Minimum optical phonon frequency, mean nearest-neighbour distance, Young's modulus and Poisson's ratio for crystals of space group P2/m

The following 7 crystals of space group P2/m are listed with their minimum optical phonon frequency, mean nearest-neighbour distance, Young's modulus and Poisson's ratio, as calculated in the unnamed plane-wave code with rVV10.

| crystal | min. optical phonon at Γ (cm⁻¹) | mean nearest-neighbour distance (Å) | Young's modulus (GPa) | Poisson's ratio |
|---|---|---|---|---|
| TiPdS4 | -142.2 | 2.4451 | 56.38 | 0.28 |
| HfPtSe4 | -74.5 | 2.6183 | 49.92 | 0.28 |
| HfPdTe4 | -51.8 | 2.8296 | 35.62 | 0.34 |
| HfPdS4 | -41.9 | 2.4849 | 54.67 | 0.28 |
| As4Te4SeS | -32.1 | 2.8387 | 56.05 | 0.25 |
| Bi4Te4SeS | 35.2 | 3.0890 | 49.09 | 0.26 |
| Sb4Te4SeS | 40.6 | 3.0185 | 51.66 | 0.26 |

The highest minimum optical phonon frequency belongs to Sb4Te4SeS, at 40.6 cm⁻¹. The lowest belongs to TiPdS4, at -142.2 cm⁻¹. The table shows a tendency toward a higher minimum optical phonon frequency in crystals with a larger mean nearest-neighbour distance. Against the tendency: mean nearest-neighbour distance 2.6183 Å for HfPtSe4 and 2.4849 Å for HfPdS4, minimum optical phonon frequency -74.5 cm⁻¹ and -41.9 cm⁻¹. The minimum optical phonon frequency of HfPtSe4 is thus lower despite its larger mean nearest-neighbour distance. With only one element changing down its group, the minimum optical phonon frequency does not move monotonically (As4Te4SeS -32.1 cm⁻¹, Sb4Te4SeS 40.6 cm⁻¹, Bi4Te4SeS 35.2 cm⁻¹). Of the crystals listed, 4 contain tellurium. Their mean minimum optical phonon frequency is -2.0 cm⁻¹, against -86.2 cm⁻¹ for the others. Imaginary phonon frequencies appear in the table with a minus sign. A structure with such a frequency is not stable in the form computed. These calculations do not show whether all of these crystals can be made. Some exist only on paper.